**Fermi velocity and density of states near the Fermi level for a set of crystals of space group R3m**

I calculated the Fermi velocity and density of states near the Fermi level of 7 crystals of space group R3m with vdW-DF2, using SIESTA 5.4.2, and collected the results in the table below. The structures used here had already been relaxed with PBEsol. Note on the mean atomic mass: it is derived from the formula, not from the calculations.

| crystal | mean Fermi velocity (×10⁵ m/s) | DOS within 0.2 eV of the Fermi level (states/eV per atom) | mean atomic mass (u) |
|---|---|---|---|
| KVS2 | 0.793 | 1.04 | 39 |
| TiNbSiC | 4.151 | 0.60 | 45 |
| NbVSiC | 3.445 | 0.91 | 46 |
| NbCrSiC | 2.639 | 0.79 | 46 |
| ZrNbSiC | 3.572 | 0.67 | 56 |
| KVSe2 | 0.938 | 1.05 | 62 |
| KVTe2 | 1.231 | 0.94 | 86 |

Crystals with a higher Fermi velocity mostly have a lower density of states near the Fermi level. Compare NbVSiC with NbCrSiC. With 3.445 ×10⁵ m/s against 2.639 ×10⁵ m/s, NbVSiC has a higher Fermi velocity, yet its density of states near the Fermi level of 0.91 states/eV per atom is higher than the 0.79 states/eV per atom of NbCrSiC.